Computed elastic constant C44 and density for a set of crystals of four elements

Listed below are 13 crystals of four elements with their elastic constant C44 and density. All values were computed with PBEsol using VASP.

```
crystal              C44 (GPa)  density (g/cm³)
CaMgSi2O6 (R-3)          36.19              3.2
K3Mo2IO7 (P6_3/mmc)       4.78              3.6
Al2InP2N (P3m1)          37.13              3.7
GaIn4Sb2P3 (R3m)         23.15              5.2
AlGaIn4As6 (P3m1)        24.02              5.3
BeAg2PbS4 (I-42m)        26.04              5.5
Sr2HfSnO6 (P4/mmm)       83.14              7.0
Ba2TiPbO6 (P4/mmm)       83.81              7.4
Lu2ScAlO6 (R3)           84.65              7.5
Ba2TaSnO6 (P4/mmm)       69.79              7.7
Ba2TaBiO6 (Fm-3m)        39.92              8.0
ZrHfN2F2 (P-4m2)         45.07              8.3
NbAlNiRu (P4mm)          89.50              8.5
```

A higher elastic constant C44 mostly goes with a higher density in these crystals. A deviation: CaMgSi2O6 has elastic constant C44 36.19 GPa and density 3.2 g/cm³, while GaIn4Sb2P3 has elastic constant C44 23.15 GPa and density 5.2 g/cm³. Although the elastic constant C44 of CaMgSi2O6 is higher, its density is lower. Mean elastic constant C44: 28.10 GPa for the 3 crystals that contain indium, 56.29 GPa for the rest.